### Band gap and surface energy in a set of films that contain indium

Using GPAW with r2SCAN, we calculated the band gap and surface energy for 19 films that contain indium. The table shows what came out.

| crystal | crystal structure | film | band gap (eV) | surface energy (J/m²) |
|---|---|---|---|---|
| RbInTe2(101) | I4/mcm | 5.6 Å | 2.25 | 0.1 |
| InI(001) | Cmcm | 7.0 Å | 2.19 | 0.2 |
| InCl(100) | Cmcm | 6.4 Å | 1.99 | 0.2 |
| InAgSe2(11-20) | P3m1 | 4.3 Å | 2.14 | 0.2 |
| AlInTl2Se4(100) | I-42m | 4.0 Å | 1.36 | 0.2 |
| GaInS3(100) | C2/m | 8.0 Å | 1.95 | 0.3 |
| InAs(10-10) | wurtzite | 3.7 Å | 1.71 | 0.4 |
| InSb(110) | zinc blende | 6.9 Å | 0.45 | 0.5 |
| Al2InSb2As(010) | Cm | 4.4 Å | 1.74 | 0.5 |
| ZnIn2Se4(101) | I-42m | 10.2 Å | 1.44 | 0.5 |
| In3SbAsP(100) | Imm2 | 10.9 Å | 0.78 | 0.5 |
| In3SbAs2(100) | I-4m2 | 6.6 Å | 0.49 | 0.6 |
| Al2In2BP5(010) | Cm | 3.8 Å | 2.11 | 0.6 |
| AlGaInAs3(11-20) | P3m1 | 6.2 Å | 0.70 | 0.7 |
| Al2In3As3P2(010) | Cm | 6.2 Å | 0.87 | 0.8 |
| Ga2InAu2(0001) | P6_3/mmc | 12.8 Å | 0.00 | 0.8 |
| InNiAg(11-20) | P3m1 | 4.4 Å | 0.00 | 0.9 |
| Lu2InPd2(100) | P4/mbm | 7.6 Å | 0.00 | 1.4 |
| InPt3(311) | Cu3Au type | 3.6 Å | 0.00 | 1.6 |

As a rule of thumb for this table, the surface energy is lower in crystals whose band gap is larger. Not every pair fits. Al2In2BP5(010) has a band gap of 2.11 eV and AlInTl2Se4(100) one of 1.36 eV, so the band gap of Al2In2BP5(010) is larger, but the surface energy of Al2In2BP5(010) is higher: 0.6 J/m², compared with 0.2 J/m² for AlInTl2Se4(100).